Films that contain arsenic: minimum direct gap, ionisation energy and electron affinity

The minimum direct gap, ionisation energy and electron affinity given here for 11 films that contain arsenic were calculated, with LDA as the method and GPAW 26.7.0 as the code. Before these calculations, the structures had been relaxed with r2SCAN.

| crystal | crystal structure | film | minimum direct gap (eV) | ionisation energy (eV) | electron affinity (eV) |
|---|---|---|---|---|---|
| Ga5As4P(100) | Imm2 | 4.0 Å | 1.646 | 5.52 | 3.901 |
| Ga2BSbAs2(11-20) | P3m1 | 9.7 Å | 0.805 | 5.04 | 4.451 |
| Al2GaAsP2(010) | Imm2 | 9.8 Å | 1.148 | 5.57 | 4.743 |
| Ga2AsN(11-20) | R3m | 7.2 Å | 0.609 | 5.17 | 4.636 |
| AlGa4As5(11-20) | R3m | 4.0 Å | 1.892 | 5.41 | 3.728 |
| Ga2InAsP2(010) | Cm | 8.0 Å | 1.265 | 5.40 | 4.238 |
| InAs(110) | zinc blende | 4.3 Å | 1.782 | 5.21 | 3.692 |
| SbAs(11-20) | R3m | 10.1 Å | 0.184 | 4.74 | 4.567 |
| GaInAs2(11-20) | P3m1 | 8.3 Å | 1.119 | 5.34 | 4.223 |
| AlIn2As3(100) | I-4m2 | 8.4 Å | 0.940 | 5.19 | 4.250 |
| GaAs(001) | Pa-3 | 10.6 Å | 0.595 | 4.92 | 4.328 |

- In most cases, the crystal with the larger minimum direct gap also has the higher ionisation energy.
- Compare InAs(110) and Al2GaAsP2(010): InAs(110) has a larger minimum direct gap, 1.782 eV against 1.148 eV, and still its ionisation energy of 5.21 eV is lower than the 5.57 eV of Al2GaAsP2(010).
- If we take only the 3 crystals that contain phosphorus, the mean ionisation energy is 5.50 eV, compared with 5.13 eV for the remaining ones.